Each row of the table below is one of 6 point defects in crystals that contain chlorine. The columns give the maximum gap near the Fermi level and defect formation energy, which we calculated with LDA in CP2K.

```
crystal    crystal structure                                                                       defect  max. gap near the Fermi level (eV)  defect formation energy (eV)
Ti2BrN2Cl                R3m                                           N-on-Cl antisite, cell of 24 atoms                                 1.0                           5.2
BiSCl                   Pnma                                                  S vacancy, cell of 23 atoms                                 1.4                           1.6
Cd2I3Cl                 R-3m                                            Cd interstitial, cell of 25 atoms                                 0.7                           1.3
AgCl               rock salt                                            Ag interstitial, cell of 33 atoms                                 0.3                           1.1
CuBiSCl2                Cmcm                                             S interstitial, cell of 31 atoms                                 0.7                           1.0
K3I2Cl                  C2/m  O interstitial, +2.4% biaxial strain in the (11-20) plane, cell of 25 atoms                                 2.0                           0.5
```

Looking down the defect formation energy column, we found the largest value for the N-on-Cl antisite in Ti2BrN2Cl (5.2 eV) and the smallest for the O interstitial in K3I2Cl (0.5 eV). Sorting the crystals by maximum gap near the Fermi level did not put the defect formation energy in any clear order.